**Table of mean nearest-neighbour distance, density of states near the Fermi level and work function for films with (110) faces**

Calculations with PBEsol in VASP were carried out for 10 films with (110) faces, and the resulting mean nearest-neighbour distance, density of states near the Fermi level and work function are tabulated below.

```
crystal          crystal structure                     film  mean nearest-neighbour distance (Å)  DOS within 0.2 eV of the Fermi level (states/eV per atom)  work function (eV)
LaCeMg2(110)               Heusler                    5.4 Å                               3.1679                                                       3.01                 3.5
Pd(110)                        fcc                   11.0 Å                               2.6790                                                       2.19                 4.9
TaCo2Mo(110)                  Pmmm                    6.5 Å                               2.5248                                                       1.29                 4.9
Ta3Ru(110)                  P4/mmm                    9.0 Å                               2.6789                                                       0.94                 4.6
SrCd(110)                CsCl type                   14.0 Å                               3.3720                                                       0.75                 2.9
CaLaMg2Ag4(110)                  –  10 Å, Ca at the surface                               2.8691                                                       0.59                 2.9
TiNi2SiGe2(110)                  –   8 Å, Ti at the surface                               2.3348                                                       0.56                 4.2
NiIrSi2(110)                  Pmm2                    6.7 Å                               2.3253                                                       0.40                 4.9
LiPd2Bi(110)                P4/mmm                    9.7 Å                               2.6850                                                       0.36                 4.0
InN(110)                         –   8 Å, In at the surface                               2.2591                                                       0.24                 4.6
```

The mean nearest-neighbour distance mostly decreases as the work function increases. An exception is Pd(110): its work function is larger than that of TiNi2SiGe2(110) (4.9 eV against 4.2 eV), yet its mean nearest-neighbour distance is larger (2.6790 Å against 2.3348 Å).